**Effective electron mass, density and lattice parameter a of crystals of space group R-3**

I calculated the effective electron mass, density and lattice parameter a of 6 crystals of space group R-3 with rev-vdW-DF2, using Quantum ESPRESSO 7.5, and collected the results in the table below.

```
crystal    electron mass (mₑ)  density (g/cm³)  a (Å)
SiSbTe3                   0.1             5.48  7.243
AgBiP2Se6                 0.2             5.50  6.693
CdPSe3                    0.2             5.06  6.563
HfSnO3                    0.9             6.56  5.426
Ge2O3                     1.4             4.69  4.915
GeSiO3                    1.0             3.99  4.671
```

The effective electron mass is largest for Ge2O3, at 1.4 mₑ, and smallest for SiSbTe3, at 0.1 mₑ. Most crystals with a larger lattice parameter a come out with a smaller effective electron mass. Against this tendency, the effective electron mass of Ge2O3 (1.4 mₑ) is larger than that of GeSiO3 (1.0 mₑ), although Ge2O3 has a larger lattice parameter a (4.915 Å against 4.671 Å). I split the table into the 3 crystals that contain oxygen and the others. The mean effective electron mass is 1.1 mₑ for the first group and 0.2 mₑ for the second.